Table of elastic constant C44, lattice parameter a and c-axis phonon-limited electron mobility at 300 K for crystals of space group P-4m2 that contain arsenic

The elastic constant C44, lattice parameter a and c-axis phonon-limited electron mobility at 300 K given here for 6 crystals of space group P-4m2 that contain arsenic are results of PBEsol calculations run in Quantum ESPRESSO 7.5. The mobility also draws on other calculations: HSE06 bands from VASP, and GGA electron–phonon couplings from Quantum ESPRESSO.

\begin{tabular}{lrrr}
\hline
crystal & C44 (GPa) & a (Å) & c-axis phonon-limited electron mobility at 300 K (cm²/(V s)) \\
\hline
AlInAs2 & 41.92 & 4.15 & 2609 \\
Al2SbAs & 42.68 & 4.18 & 1400 \\
GaAlAs2 & 52.67 & 4.01 & 1444 \\
Al2AsP & 55.25 & 3.94 & 843 \\
AlBAs2 & 73.32 & 3.65 & 253 \\
B2SbAs & 120.61 & 3.53 & 479 \\
\hline
\end{tabular}

In general, the elastic constant C44 is lower where the lattice parameter a is larger. An exception appears when Al2SbAs is compared with AlInAs2. With a lattice parameter a of 4.18 Å against 4.15 Å, Al2SbAs has the larger lattice parameter a, while its elastic constant C44 (42.68 GPa) is higher than that of AlInAs2 (41.92 GPa). The elastic constant C44 ranges from 41.92 GPa for AlInAs2 to 120.61 GPa for B2SbAs.